# Worked example: change in volume per atom and distance to the site's neighbours of point defects in crystals that contain tin

The change in volume per atom and distance to the site's neighbours of 13 point defects in crystals that contain tin appear in the table that follows. They come from calculations with LDA, carried out in GPAW.

| crystal | crystal structure | defect | change in volume (%) | mean distance to neighbours (Å) |
|---|---|---|---|---|
| Si5Ge6Sn | P3m1 | 16.7% C | -8.824 | 2.166 |
| Sn4Te3Se | C2/m | 25% Al | -6.245 | 2.835 |
| SnSe | I4/mmm | 25% Al, +0.75% biaxial strain in the (001) plane | -5.550 | 2.778 |
| ZnSnSb2 | I-42d | 25% Al | -2.686 | 2.645 |
| HfSnS4 | P3m1 | 25% P | -1.971 | 2.661 |
| SiGeSn2 | Pmm2 | 6.25% As, +0.5% biaxial strain in the (001) plane | -0.646 | 2.593 |
| Si4SnC5 | Cm | N-doped, cell of 30 atoms | -0.634 | 1.886 |
| ZrSnSe4 | P-3m1 | 25% In | -0.483 | 2.733 |
| Sn2Se3S | P3m1 | 25% Bi | -0.209 | 2.828 |
| AgAuPd4Sn4 | Pm | 12.5% Sb | 0.442 | 2.869 |
| Li2AgSn | Heusler | Pb-doped, cell of 32 atoms | 0.775 | 2.764 |
| Mg2SiSnN4 | I-4 | Ge-doped, cell of 32 atoms | 1.271 | 1.862 |
| SnSiO4 | Cmmm | 25% N | 3.355 | 2.038 |

Knowing the change in volume per atom of a crystal in this table tells us little about its distance to the site's neighbours. SiGeSn2 with 6.25% As and N-doped Si4SnC5 have almost the same change in volume per atom, -0.646 % and -0.634 %, but clearly different distances to the site's neighbours: 2.593 Å and 1.886 Å. The change in volume per atom is largest for SnSiO4 with 25% N (3.355 %) and smallest for Si5Ge6Sn with 16.7% C (-8.824 %).